Table of bulk modulus, shear modulus, lattice parameter c and elastic constant C13 for crystals of space group P4/mmm

I ran rVV10 calculations in VASP for 6 crystals of space group P4/mmm, and the table collects the resulting bulk modulus, shear modulus, lattice parameter c and elastic constant C13.

```
crystal  bulk modulus (GPa)  shear modulus (GPa)  c (Å)  C13 (GPa)
CdPbS2                59.72                 28.8   5.80         27
GeSnSe2               51.83                 32.9   5.95         12
CdSnS2                61.32                 29.0   5.71         31
Mg3BN3               116.56                 55.0   7.92         50
GeSnTe2               43.23                 30.6   6.31          4
GeSnS2                58.24                 33.2   5.72         18
```

There is no exception here: the sequence by bulk modulus matches the sequence by elastic constant C13 entry for entry. Splitting the table helps here: the 3 crystals that contain germanium average 11 GPa in elastic constant C13, the others 36 GPa. Mg3BN3 has the highest elastic constant C13, at 50 GPa, while GeSnTe2 has the lowest, at 4 GPa.